# The band gap, electron affinity and ionisation energy of single layers compared

For this exercise we take 12 single layers and tabulate their band gap, electron affinity and ionisation energy, values that were calculated with HSE06 using VASP 6.6.1. We start from structures that had already been relaxed with PBEsol.

| crystal | band gap (eV) | electron affinity (eV) | ionisation energy (eV) |
|---|---|---|---|
| SnC | 2.00 | 2.94 | 4.94 |
| CdSe | 1.18 | 4.34 | 5.52 |
| Sc2Te3 | 1.14 | 4.47 | 5.61 |
| Zr3TiSe8 | 0.61 | 5.17 | 5.77 |
| Bi2Te2S | 1.55 | 4.36 | 5.90 |
| In2Se3 | 2.12 | 3.79 | 5.91 |
| AlN | 4.04 | 2.09 | 6.13 |
| Pt3SnSe8 | 1.84 | 4.37 | 6.20 |
| SnI2 | 2.67 | 3.56 | 6.23 |
| CrGaS2I2 | 1.59 | 4.68 | 6.26 |
| CdPO3 | 3.25 | 5.47 | 8.72 |
| ZrSnO4 | 4.32 | 4.84 | 9.15 |

The ionisation energy ranges from 4.94 eV for SnC up to 9.15 eV for ZrSnO4. There is a general tendency for the band gap to be larger in crystals whose ionisation energy is higher, even if not every pair follows it. A case that runs against it is Zr3TiSe8, whose ionisation energy of 5.77 eV exceeds the 4.94 eV of SnC, while its band gap of 0.61 eV is smaller than the value for SnC, 2.00 eV. Although the ionisation energy of AlN (6.13 eV) is close to that of Pt3SnSe8 (6.20 eV), the two crystals differ clearly in band gap, with 4.04 eV and 1.84 eV.